### Volume per atom and Young's modulus of crystals of two elements

The following table gives the volume per atom and Young's modulus of 10 crystals of two elements. The values are results of PBEsol calculations carried out in GPAW. The column of mean atomic mass derives from the formula alone, not from the calculations.

```
crystal    structure  volume per atom (Å³)  Young's modulus (GPa)  mean atomic mass (u)
OsSe2           Pnnm                18.166                  247.0                 116.1
RbCl        P6_3/mmc                43.088                    9.1                  60.5
SrH2        fluorite                16.198                   62.8                  29.9
Ge3N4          I-43d                11.417                  248.1                  39.1
ZrCd2    cubic Laves                20.317                  128.7                 105.3
SiGe7          P-43m                22.568                  120.3                  67.1
BaCa3          Fm-3m                44.054                   21.8                  64.4
CuPd       CsCl type                13.080                  143.2                  85.0
BaPb2      CdI2 type                36.475                   42.7                 183.9
CuBr       rock salt                18.423                   42.4                  71.7
```

On the whole, the volume per atom is smaller where the Young's modulus is higher. An exception is ZrCd2: its Young's modulus is higher than that of SrH2 (128.7 GPa against 62.8 GPa), yet its volume per atom is larger (20.317 Å³ against 16.198 Å³).